The table below lists 6 crystals that contain oxygen with their band gap and effective electron mass, all calculated with LAK in VASP. The crystal structures used here had been relaxed beforehand with r2SCAN+rVV10.

| crystal | structure | band gap (eV) | electron mass (mₑ) |
|---|---|---|---|
| TaPb2BiO6 | Pmm2 | 1.7 | 0.5 |
| Ca2TaBiO6 | Pmm2 | 1.7 | 2.2 |
| SnO | Pmn2_1 | 1.8 | 0.4 |
| TaSn2BiO6 | Pmm2 | 2.0 | 0.7 |
| Ba2TaBiO6 | Pmm2 | 2.2 | 1.4 |
| CO2 | rutile | 7.0 | 0.7 |

Comparing the effective electron mass with the band gap across the table shows no clear pattern.